Listed below are 7 crystals that contain magnesium together with their maximum zone-centre phonon frequency without LO shift and mean nearest-neighbour distance. These quantities were computed with MACE-MPA-0+D3(BJ), and the calculations were run in MACE.

\begin{tabular}{lrr}
\hline
crystal & max. phonon at Γ, no LO shift (cm⁻¹) & mean nearest-neighbour distance (Å) \\
\hline
Mg2SiSnO6 (R3) & 695 & 1.89 \\
Mg4GeSnO8 (P2/m) & 700 & 1.98 \\
KMgF3 (cubic perovskite) & 464 & 2.17 \\
Mg3ZnSi4As8 (P1) & 392 & 2.41 \\
Mg2Zn4Se5S (P3m1) & 327 & 2.45 \\
MgZnTe2 (P-4m2) & 266 & 2.69 \\
Mg3Sb2 (P-3m1) & 250 & 2.87 \\
\hline
\end{tabular}

Of all the entries, Mg3Sb2 shows the largest mean nearest-neighbour distance (2.87 Å), while Mg2SiSnO6 shows the smallest mean nearest-neighbour distance (1.89 Å). Crystals with a higher maximum zone-centre phonon frequency without LO shift generally have a smaller mean nearest-neighbour distance, although the relation is not strict. One deviation concerns Mg4GeSnO8 and Mg2SiSnO6. The maximum zone-centre phonon frequency without LO shift is higher for Mg4GeSnO8, at 700 cm⁻¹ against 695 cm⁻¹, but the mean nearest-neighbour distance of Mg4GeSnO8, 1.98 Å, is larger than that of Mg2SiSnO6, 1.89 Å.